For 11 crystals of space group Pmm2, the densities of states near the Fermi level were calculated with PW91. The calculations were performed with SIESTA, and the results are collected in the table. The crystal structures were relaxed beforehand with PBEsol. Mean atomic masses were obtained from the chemical formulas rather than from the calculations.

| crystal | mean atomic mass (u) | DOS within 0.2 eV of the Fermi level (states/eV per atom) |
|---|---|---|
| AlBPN | 21 | 0.161 |
| VMnNi6 | 57 | 0.816 |
| ZrHfSiGe | 93 | 0.388 |
| CoAg3 | 96 | 0.954 |
| AlBSbN | 43 | 0.261 |
| AlIn3Sb2N2 | 80 | 0.345 |
| Sr2Al2GaGe | 62 | 0.336 |
| Ti3WSi4 | 55 | 0.483 |
| AlBAsN | 32 | 0.204 |
| ZrTaSiGe | 93 | 0.410 |
| Co5Re3 | 107 | 0.978 |

Where the mean atomic mass is higher, the density of states near the Fermi level is mostly higher too. This trend is not followed by ZrHfSiGe and VMnNi6. For ZrHfSiGe, the mean atomic mass is 93 u and the density of states near the Fermi level is 0.388 states/eV per atom, while for VMnNi6 they are 57 u and 0.816 states/eV per atom. Thus the mean atomic mass of ZrHfSiGe is higher, but its density of states near the Fermi level is lower. An additional case in which the trend is not obeyed is given by AlIn3Sb2N2 and Ti3WSi4. Of the two, the higher mean atomic mass is found for AlIn3Sb2N2, at 80 u versus 55 u, while the density of states near the Fermi level of AlIn3Sb2N2 is lower, at 0.345 states/eV per atom versus 0.483 states/eV per atom. Of the crystals listed, Co5Re3 has the highest density of states near the Fermi level (0.978 states/eV per atom) and AlBPN the lowest density of states near the Fermi level (0.161 states/eV per atom).